I've put the net spin moment per atom, density of states near the Fermi level and surface energy of 8 films with (11-20) faces into the table below. The figures come from PBE calculations run in VASP.

```
crystal         crystal structure   film  net moment per atom (μB)  DOS within 0.2 eV of the Fermi level (states/eV per atom)  surface energy (J/m²)
KTiS2(11-20)                 R-3m  7.3 Å                       0.2                                                      0.423                    0.3
NiCu(11-20)                  R-3m  7.5 Å                       0.2                                                      1.011                    1.9
TaFeN2(11-20)               P-6m2  8.8 Å                       0.6                                                      0.465                    1.3
MnCrTe2(11-20)              P-3m1  6.3 Å                       1.9                                                      0.695                    0.5
FePd(11-20)               WC type  5.4 Å                       1.7                                                      0.806                    1.6
FeCoNi(11-20)                P3m1  6.3 Å                       1.7                                                      1.222                    2.2
LiMnS2(11-20)                R-3m  3.5 Å                       1.0                                                      0.273                    0.3
FeNi(11-20)               WC type  5.0 Å                       1.8                                                      1.040                    2.2
```

The table suggests that the surface energy tends to be higher in crystals whose density of states near the Fermi level is higher, at least as a rule. The trend breaks down for MnCrTe2(11-20) and TaFeN2(11-20). Although MnCrTe2(11-20) has the higher density of states near the Fermi level of the two (0.695 states/eV per atom and 0.465 states/eV per atom), its surface energy is lower than that of TaFeN2(11-20) (0.5 J/m² and 1.3 J/m²).